## Calculated lattice parameter c, mean nearest-neighbour distance, isotopically pure lattice thermal conductivity at 300 K and density for crystals of space group I-42m

The table lists the lattice parameter c, mean nearest-neighbour distance, isotopically pure lattice thermal conductivity at 300 K and density of 11 crystals of space group I-42m, calculated with PET-OMat-S+D3(BJ) in UPET.

```
crystal,c (Å),mean nearest-neighbour distance (Å),"lattice thermal conductivity at 300 K, single isotopes (W/(m K))",density (g/cm³)
ZnCu2GeTe4,11.9164,2.5638,8.0,6.021
AlAgHg2Te4,12.5158,2.6973,0.6,6.686
CdCu2GeTe4,11.9129,2.5966,3.2,6.063
TlAgHg2Te4,13.0961,2.7963,0.8,7.264
Al3InSb4,12.4834,2.6834,14.8,4.654
Cu2HgGeTe4,11.9038,2.5966,2.0,6.700
Al4Sb2AsP,11.7396,2.4724,30.1,3.785
Al3InP4,11.0980,2.3806,24.9,3.099
Al3InAs4,11.5382,2.4753,21.3,4.278
NiSi3P4,10.2756,2.1869,37.8,3.251
MgCu2GeTe4,11.9068,2.5908,3.7,5.477
```

The calculations placed NiSi3P4 at the top of the range in isotopically pure lattice thermal conductivity at 300 K, with 37.8 W/(m K), and AlAgHg2Te4 at the bottom, with 0.6 W/(m K). A higher density was, as a rule, accompanied by a lower isotopically pure lattice thermal conductivity at 300 K. The tendency did not hold for ZnCu2GeTe4 compared with MgCu2GeTe4: with a higher density (6.021 g/cm³ against 5.477 g/cm³), ZnCu2GeTe4 had a higher isotopically pure lattice thermal conductivity at 300 K, 8.0 W/(m K) against 3.7 W/(m K). Grouping the crystals showed a mean isotopically pure lattice thermal conductivity at 300 K of 30.9 W/(m K) for the 3 that contain phosphorus, against 6.8 W/(m K) for all others. In the series Al3InP4 24.9 W/(m K), Al3InAs4 21.3 W/(m K), Al3InSb4 14.8 W/(m K), where only one element changed down its group, the isotopically pure lattice thermal conductivity at 300 K dropped with each step.

It should be kept in mind that such calculations did not determine whether each of these crystals can be made, as some are purely hypothetical.